## Results for crystals of space group I-42d: lattice parameter c, density and volume per atom

For 11 crystals of space group I-42d, the lattice parameter c, density and volume per atom come from calculations with PBEsol+D3 in GPAW 26.7.0. The table collects them.

<table>
<tr><th>crystal</th><th>c (Å)</th><th>density (g/cm³)</th><th>volume per atom (Å³)</th></tr>
<tr><td>MgCdTe2</td><td>12.798</td><td>5.0</td><td>32.6</td></tr>
<tr><td>MgCdSe2</td><td>11.920</td><td>4.7</td><td>26.2</td></tr>
<tr><td>CdPbP2</td><td>11.807</td><td>6.2</td><td>25.7</td></tr>
<tr><td>ZnSnAs2</td><td>11.640</td><td>5.7</td><td>24.3</td></tr>
<tr><td>CdSnP2</td><td>11.480</td><td>5.0</td><td>24.4</td></tr>
<tr><td>ZnGeAs2</td><td>11.117</td><td>5.5</td><td>21.9</td></tr>
<tr><td>CdSiAs2</td><td>10.887</td><td>5.2</td><td>23.1</td></tr>
<tr><td>ZnSiAs2</td><td>10.853</td><td>4.8</td><td>20.9</td></tr>
<tr><td>CdGeP2</td><td>10.793</td><td>4.7</td><td>21.7</td></tr>
<tr><td>AgGaS2</td><td>10.467</td><td>4.9</td><td>20.6</td></tr>
<tr><td>CdSiP2</td><td>10.450</td><td>4.1</td><td>20.5</td></tr>
</table>

The largest lattice parameter c belongs to MgCdTe2, at 12.798 Å. The smallest belongs to CdSiP2, at 10.450 Å. In general, a larger lattice parameter c goes with a larger volume per atom.

An exception to the trend: ZnSnAs2 has a larger lattice parameter c than CdSnP2 (11.640 Å against 11.480 Å), but a smaller volume per atom (24.3 Å³ against 24.4 Å³). Of the crystals in the table, 3 contain silicon. They average 10.730 Å in lattice parameter c. The remaining crystals average 11.503 Å.